Films that contain barium: calculated ionisation energy, electron affinity and minimum direct gap

Listed below are 6 films that contain barium together with their ionisation energy, electron affinity and minimum direct gap, as calculated with SCAN in VASP. All structures were first relaxed with r2SCAN and then used as they were.

```
crystal,crystal structure,film,ionisation energy (eV),electron affinity (eV),minimum direct gap (eV)
Ba2PCl(11-20),R-3m,9.2 Å,3.026,1.53,1.5
BaO(001),rock salt,11.0 Å,3.187,0.72,2.6
BaAgAs(11-20),P6_3/mmc,11.4 Å,3.518,3.33,0.2
BaSe(110),rock salt,9.3 Å,4.094,1.78,2.5
BaTeO3(001),P2_1/m,6.8 Å,5.335,1.27,4.2
Ba2SnPbO6(100),I4/m,11.8 Å,6.165,5.69,0.6
```

The minimum direct gap spans a range from 0.2 eV for BaAgAs(11-20) to 4.2 eV for BaTeO3(001). There is a general tendency for the electron affinity to be smaller where the minimum direct gap is larger. A counterexample is provided by BaSe(110) and Ba2PCl(11-20). With a minimum direct gap of 2.5 eV, BaSe(110) lies above Ba2PCl(11-20) at 1.5 eV, but its electron affinity, at 1.78 eV, is larger than the 1.53 eV found for Ba2PCl(11-20).